# Calculated density, longitudinal speed of sound and shear modulus of crystals that contain chromium

The table below collects the calculated density, longitudinal speed of sound and shear modulus of 13 crystals that contain chromium, obtained with MACE-MPA-0 in MACE 0.3.16.

| crystal | density (g/cm³) | longitudinal speed of sound (km/s) | shear modulus (GPa) |
|---|---|---|---|
| Ti3V5Cr16 (P-43m) | 6.570 | 6.477 | 67.2 |
| Ta4Cr2N3 (C2/m) | 13.193 | 4.805 | 80.3 |
| TaCrWN3 (P3m1) | 12.841 | 5.905 | 120.9 |
| TiCrAlC (P3m1) | 4.645 | 8.226 | 109.1 |
| Zr3HfCr2N6 (P-62m) | 8.052 | 6.140 | 91.1 |
| NbCrO4 (Cmmm) | 5.096 | 8.056 | 90.4 |
| CrFeCoNi (Pmm2) | 8.392 | 5.923 | 91.7 |
| CrFeCo2N4 (Cm) | 6.131 | 4.693 | 37.9 |
| Cr2AlCo (F-43m) | 6.624 | 6.173 | 82.6 |
| CrCoO3 (R32) | 5.431 | 7.040 | 83.3 |
| CrMoP2 (P-6m2) | 6.478 | 7.478 | 123.5 |
| Ti2VCrC4 (C2/m) | 5.573 | 9.874 | 190.5 |
| ZrCrN2 (R-3m) | 6.890 | 7.242 | 104.5 |

Where the longitudinal speed of sound is higher, the density is usually lower. An exception appears with Zr3HfCr2N6 and CrFeCo2N4. Although Zr3HfCr2N6 has the higher longitudinal speed of sound (6.140 km/s against 4.693 km/s), its density of 8.052 g/cm³ is higher than the 6.131 g/cm³ of CrFeCo2N4. The density ranges from 4.645 g/cm³ for TiCrAlC to 13.193 g/cm³ for Ta4Cr2N3.